The 8 crystals that contain cadmium in the table below were treated with AM05 in Quantum ESPRESSO 7.5, and their calculated volume per atom and formation energy are listed.

```
crystal,structure,volume per atom (Å³),formation energy (eV/atom)
Cd2Hg2SeS3,P3m1,26.270,-0.3512
MgBeCd2Te4,P3m1,31.417,-0.4104
CaCdAu2,Heusler,20.390,-0.5085
CdHgTeSe,R3m,31.811,-0.3307
CaCdPt2,Heusler,18.219,-0.4508
CdPbSeS,P4/mmm,24.253,-0.4317
Cd4TeSe3,Pm-3m,23.597,-0.3854
Cd3Hg2Te5,R3m,35.075,-0.3003
```

At -0.3003 eV/atom, the formation energy of Cd3Hg2Te5 is the highest in the set. The lowest value, -0.5085 eV/atom, belongs to CaCdAu2. In general, the formation energy tends to be higher where the volume per atom is larger. This tendency is not without exceptions. MgBeCd2Te4 has a larger volume per atom than Cd2Hg2SeS3 (31.417 Å³ against 26.270 Å³), yet its formation energy is lower (-0.4104 eV/atom against -0.3512 eV/atom).